Calculated density, mean nearest-neighbour distance and band gap of crystals of space group P-4m2

We begin with a table of 17 crystals of space group P-4m2 and their density, mean nearest-neighbour distance and band gap. The values come from calculations with SCAN+rVV10, carried out in VASP. Unlike the other columns, the mean atomic mass does not come from the calculations but from the formula of each crystal.

| crystal | density (g/cm³) | mean nearest-neighbour distance (Å) | mean atomic mass (u) | band gap (eV) |
|---|---|---|---|---|
| Be2SeS | 3.4 | 2.146 | 32 | 2.9 |
| Al5GaP6 | 2.7 | 2.362 | 33 | 1.8 |
| Al3CuP2S2 | 2.9 | 2.312 | 34 | 1.4 |
| Li4AlGaRh2 | 5.3 | 2.538 | 41 | 0.0 |
| Al3CuAs2S2 | 3.7 | 2.349 | 45 | 1.6 |
| Al3CuP2Se2 | 3.6 | 2.373 | 46 | 1.2 |
| ScInN2 | 5.2 | 2.116 | 47 | 1.6 |
| Al3CuAs2Se2 | 4.3 | 2.421 | 57 | 1.3 |
| Al3CuAs2Te2 | 4.6 | 2.490 | 69 | 1.0 |
| Al5GaSb6 | 4.4 | 2.663 | 78 | 1.1 |
| Zn3CdSe4 | 5.4 | 2.470 | 78 | 1.5 |
| ZnHgS2 | 6.2 | 2.385 | 83 | 0.8 |
| Zn3HgSe4 | 6.2 | 2.469 | 89 | 0.9 |
| In2BiP | 6.3 | 2.665 | 117 | 0.0 |
| In3AgSb2Te2 | 5.8 | 2.785 | 119 | 0.0 |
| In2BiAs | 6.6 | 2.725 | 128 | 0.0 |
| In3AuSb2Te2 | 6.5 | 2.760 | 130 | 0.0 |

The series Al3CuAs2S2 1.6 eV, Al3CuAs2Se2 1.3 eV, Al3CuAs2Te2 1.0 eV differs in a single element, taken further down the same group each time. Along it the band gap drops at every step. There is a tendency in the table for the mean nearest-neighbour distance to be smaller where the band gap is larger.

An exception is Al5GaSb6. Its band gap (1.1 eV) is larger than that of ZnHgS2 (0.8 eV), while its mean nearest-neighbour distance (2.663 Å) is larger than that of ZnHgS2 (2.385 Å). The mean band gap is 0.3 eV for the 5 crystals that contain indium, and 1.3 eV for those that do not.